**Calculated elastic constant C12, Young's modulus, elastic constant C11 and density of crystals that contain gold**

The following values of elastic constant C12, Young's modulus, elastic constant C11 and density were computed for 14 crystals that contain gold. All calculations were performed with PET-MAD-S 1.6 in UPET.

```
crystal       structure  C12 (GPa)  Young's modulus (GPa)  C11 (GPa)  density (g/cm³)
InAuS2             P3m1       71.2                   26.9       92.7              6.4
Au2Pb       cubic Laves       82.3                   35.1       99.2             15.2
CdAu          CsCl type       99.0                   38.3      103.1             13.6
ZrCdAu6Se6           R3       24.2                   38.7       44.7              8.7
Zn2Au3             R-3m       99.4                   46.3      119.1             14.5
In4Au3P7            R3m       67.8                   53.6      116.8              6.4
InCuAgAu           P3m1       83.0                   55.8      103.8             11.5
InAuPtSn           P3m1       81.9                   74.1      112.3             12.1
CuAuSnSb           P3m1       68.7                   77.9      122.2              9.9
InAuPd2Sn          P3m1       98.6                   79.1      147.4             11.0
LaGa3Au           I-4m2       42.1                   87.0      130.6              9.0
VAu3             P4/mmm      105.3                   92.9      207.4             16.1
InAuPd2           P-3m1       99.6                   94.1      136.3             12.6
Au4PbP10            R3m       43.7                  100.3      128.7              7.0
```

The elastic constant C12 and the density are seen to rise together in most cases, so that crystals with a higher elastic constant C12 tend to show a higher density. The trend does not hold for InAuS2 and LaGa3Au: although InAuS2 has the higher elastic constant C12 of the two (71.2 GPa against 42.1 GPa), its density of 6.4 g/cm³ is lower than the 9.0 g/cm³ of LaGa3Au.